Calculated mean nearest-neighbour distance, density of states near the Fermi level, work function and surface energy for films with (100) faces

All values in the following table come from optB88-vdW calculations in CP2K 2026.2 and give the mean nearest-neighbour distance, density of states near the Fermi level, work function and surface energy of 6 films with (100) faces.

| crystal | crystal structure | film | mean nearest-neighbour distance (Å) | DOS within 0.2 eV of the Fermi level (states/eV per atom) | work function (eV) | surface energy (J/m²) |
|---|---|---|---|---|---|---|
| Sr2Pb3(100) | P4/mbm | 12.6 Å | 3.293 | 0.569 | 3.237 | 0.6 |
| SrPd2As2(100) | I4/mmm | 4.4 Å | 2.612 | 0.414 | 4.190 | 0.8 |
| NiCu5(100) | C2/m | 8.2 Å | 2.517 | 0.455 | 5.136 | 1.6 |
| PdSi(100) | Pnma | 11.1 Å | 2.441 | 0.425 | 4.878 | 1.7 |
| ZrSi(100) | Pnma | 10.4 Å | 2.594 | 0.592 | 3.064 | 2.5 |
| HfSi(100) | Pnma | 3.5 Å | 2.553 | 0.813 | 3.404 | 2.5 |

On the whole, the work function runs against the mean nearest-neighbour distance: where the mean nearest-neighbour distance is larger, the work function tends to be smaller. Sr2Pb3(100) and ZrSi(100) break the pattern: Sr2Pb3(100) has the larger mean nearest-neighbour distance of the two (3.293 Å versus 2.594 Å), and still its work function (3.237 eV) is larger than that of ZrSi(100) (3.064 eV). SrPd2As2(100) and ZrSi(100) have nearly the same mean nearest-neighbour distance, 2.612 Å and 2.594 Å, yet their work function differs clearly, at 4.190 eV and 3.064 eV.